## Data brief: work function, density of states near the Fermi level and surface energy of films that contain vanadium

Calculations with LDA in SIESTA 5.4.2 gave the work function, density of states near the Fermi level and surface energy of 8 films that contain vanadium, which are listed in the table.

```
crystal       crystal structure    film  work function (eV)  DOS within 0.2 eV of the Fermi level (states/eV per atom)  surface energy (J/m²)
Ta2VC3(001)                Immm  13.7 Å                 4.0                                                      0.577                    4.2
Ta2VCN2(010)               Amm2  13.4 Å                 4.1                                                      0.565                    4.1
NbVC(11-20)                P3m1   6.1 Å                 3.3                                                      0.972                    3.7
TaV2W3(010)                Cmmm   8.9 Å                 4.7                                                      0.816                    3.3
VMoN2(10-10)              P-3m1   4.9 Å                 4.7                                                      0.544                    2.7
VP(11-20)             NiAs type  11.0 Å                 4.5                                                      0.818                    2.5
VO2(100)                 rutile   9.1 Å                 5.8                                                      0.533                    1.2
TiVO4(010)                 Cmmm   9.7 Å                 5.3                                                      0.366                    0.8
```

The work function mostly fell as the surface energy rose across the table. An exception appeared between TaV2W3(010) and VP(11-20). The surface energy was 3.3 J/m² for TaV2W3(010) and 2.5 J/m² for VP(11-20), but the work function was 4.7 eV and 4.5 eV, so the work function of TaV2W3(010) was larger. For the 3 entries that contain carbon, the mean work function came to 3.8 eV. For the others it came to 5.0 eV. Of all entries, VO2(100) gave the largest work function (5.8 eV) and NbVC(11-20) the smallest (3.3 eV).